## Computed bulk modulus and shear modulus for a set of crystals with the fluorite structure that contain oxygen

Here we look at 7 crystals with the fluorite structure that contain oxygen. Their bulk modulus and shear modulus, as listed below, are results of calculations with PBEsol, performed in VASP.

| crystal | bulk modulus (GPa) | shear modulus (GPa) |
|---|---|---|
| HfO2 | 272.22 | 121 |
| ZrO2 | 254.44 | 110 |
| TiO2 | 269.53 | 88 |
| CeO2 | 193.02 | 81 |
| SnO2 | 208.55 | 63 |
| SbO2 | 179.47 | 61 |
| BiO2 | 152.81 | 50 |

The table suggests a connection between bulk modulus and shear modulus. Crystals with a higher bulk modulus usually show a higher shear modulus as well. Not every crystal fits this picture. For TiO2 the bulk modulus is 269.53 GPa, which is higher than the 254.44 GPa of ZrO2, but for ZrO2 the shear modulus is 110 GPa, and that of TiO2, 88 GPa, is lower. For HfO2 the bulk modulus is 272.22 GPa and for TiO2 it is 269.53 GPa, almost the same value. The shear modulus, on the other hand, is 121 GPa for HfO2 and 88 GPa for TiO2. The bulk modulus ranges from 152.81 GPa for BiO2 to 272.22 GPa for HfO2. As we go down the group in the series TiO2 269.53 GPa, ZrO2 254.44 GPa, HfO2 272.22 GPa, the bulk modulus does not follow a steady trend.